For 8 crystals that contain boron, the c/a ratio and density given below were calculated with PBE in the unnamed code. The mean atomic mass is not a calculated result but follows directly from the chemical formula.

```
crystal	mean atomic mass (u)	c/a	density (g/cm³)
BC5 (I-4m2)	11.81	4.540	3.27
BN (wurtzite)	12.41	1.654	3.45
MgB2 (I4/mmm)	15.31	3.127	2.53
MgB2 (P6/mmm)	15.31	1.147	2.64
BP (P6_422)	20.89	2.133	3.19
BP (P4_2/mnm)	20.89	0.576	2.79
ZrB2 (P6/mmm)	37.61	1.117	6.07
HfB2 (P6/mmm)	66.70	1.108	11.12
```

Among these crystals, the c/a ratio is largest for BC5 (4.540) and smallest for BP (P4_2/mnm) (0.576). Crystals with a higher mean atomic mass tend to have a smaller c/a ratio. Compared with MgB2 (P6/mmm), BP (P6_422) has a higher mean atomic mass (20.89 u against 15.31 u) but a larger c/a ratio (2.133 against 1.147), contrary to the trend.